## Calculated density and volume per atom of crystals of three elements

Calculations with r2SCAN in VASP 6.6.1 provide the density and volume per atom of the 9 crystals of three elements shown in the table below. It should be kept in mind that the mean atomic mass is determined by the formula, not by the calculations.

| crystal | density (g/cm³) | volume per atom (Å³) | mean atomic mass (u) |
|---|---|---|---|
| K3LiBr4 (Pm-3m) | 2.78 | 33.17 | 55 |
| Mg4Te3S (P-4m2) | 3.49 | 30.50 | 64 |
| Mg2SeS (R3m) | 2.72 | 24.33 | 40 |
| K3LiF4 (Pm-3m) | 2.43 | 17.11 | 25 |
| ZrSi2O6 (C222) | 2.63 | 17.07 | 27 |
| MgZr2O5 (Cmcm) | 4.42 | 13.47 | 36 |
| LuScO3 (R-3) | 6.95 | 12.81 | 54 |
| TaAsO4 (Cmmm) | 7.32 | 12.09 | 53 |
| VMnO4 (Cmmm) | 4.92 | 9.55 | 28 |

A larger volume per atom is, for the most part, accompanied by a lower density. K3LiBr4 departs from this trend. Its volume per atom is larger than that of K3LiF4 (33.17 Å³ against 17.11 Å³), yet its density is higher (2.78 g/cm³ against 2.43 g/cm³). The atoms of K3LiBr4 are heavier on average than those of K3LiF4, at 55 u compared with 25 u. Because density equals the mean atomic mass divided by the volume per atom, this is sufficient to make K3LiBr4 the denser of the two, even though its volume per atom is larger. The 5 crystals that contain oxygen have a mean volume per atom of 13.00 Å³, compared with 26.28 Å³ for the remainder. Within this set, the largest volume per atom belongs to K3LiBr4 (33.17 Å³), while the smallest volume per atom is found for VMnO4 (9.55 Å³).